Here you'll find 7 point defects in crystals that contain selenium. For each, the distance to the site's neighbours and change in volume per atom were calculated with PET-OMat-S+D3(BJ) in UPET 0.3.1.

| crystal | crystal structure | defect | mean distance to neighbours (Å) | change in volume (%) |
|---|---|---|---|---|
| Se | P3_221 | 3.7% P | 2.313 | -2.6 |
| ZnHgSeS | P3m1 | P-doped, cell of 36 atoms | 2.304 | -0.5 |
| WSeS | P-6m2 | 8.33% Cl | 2.496 | -0.3 |
| Zr2Sn2SeS7 | P3m1 | 3.57% Br | 2.797 | 0.3 |
| Zn3Te2Se | Cm | 5.56% Ga | 2.625 | 0.4 |
| Ga4SeS3 | P3m1 | Cl-doped, cell of 32 atoms | 2.529 | 1.0 |
| MoSeS | P-3m1 | Sb-doped, −3% biaxial strain in the (0001) plane, cell of 24 atoms | 2.638 | 1.4 |

In most cases, the crystals with a larger distance to the site's neighbours also show a larger change in volume per atom. Zr2Sn2SeS7 with 3.57% Br and Cl-doped Ga4SeS3 go against the trend. With 2.797 Å against 2.529 Å, Zr2Sn2SeS7 with 3.57% Br has the larger distance to the site's neighbours, yet its change in volume per atom of 0.3 % is smaller than the 1.0 % of Cl-doped Ga4SeS3.